For 8 crystals that contain boron, the densities of states near the Fermi level were calculated with PBE in SIESTA 5.4.2, and the table gathers the results. All geometries had first been relaxed with r2SCAN, a different method from the one used here. Unlike the other columns, the mean atomic mass comes straight from the formula rather than from the calculations.

| crystal | structure | DOS within 0.2 eV of the Fermi level (states/eV per atom) | mean atomic mass (u) |
|---|---|---|---|
| YSc2BN4 | I4/mmm | 0.03 | 31 |
| AlB3Sb2P2 | Amm2 | 0.16 | 46 |
| B4SbN3 | Cm | 0.21 | 26 |
| NaPt3B | P6/mmm | 0.30 | 124 |
| Mo2BC | R-3m | 0.38 | 54 |
| Nb2BC | R-3m | 0.40 | 52 |
| Ru2BC | R-3m | 0.48 | 56 |
| Re3B | Cmcm | 0.57 | 142 |

The highest density of states near the Fermi level in the table belongs to Re3B, at 0.57 states/eV per atom, and the lowest density of states near the Fermi level to YSc2BN4, at 0.03 states/eV per atom. As a rule, though not without exceptions, the mean atomic mass is higher where the density of states near the Fermi level is higher. One pair that goes against it is Nb2BC and NaPt3B. Although Nb2BC has the higher density of states near the Fermi level, 0.40 states/eV per atom compared with 0.30 states/eV per atom, its mean atomic mass of 52 u is lower than the 124 u of NaPt3B. The 3 crystals that contain carbon have a mean density of states near the Fermi level of 0.42 states/eV per atom, against 0.25 states/eV per atom for the rest.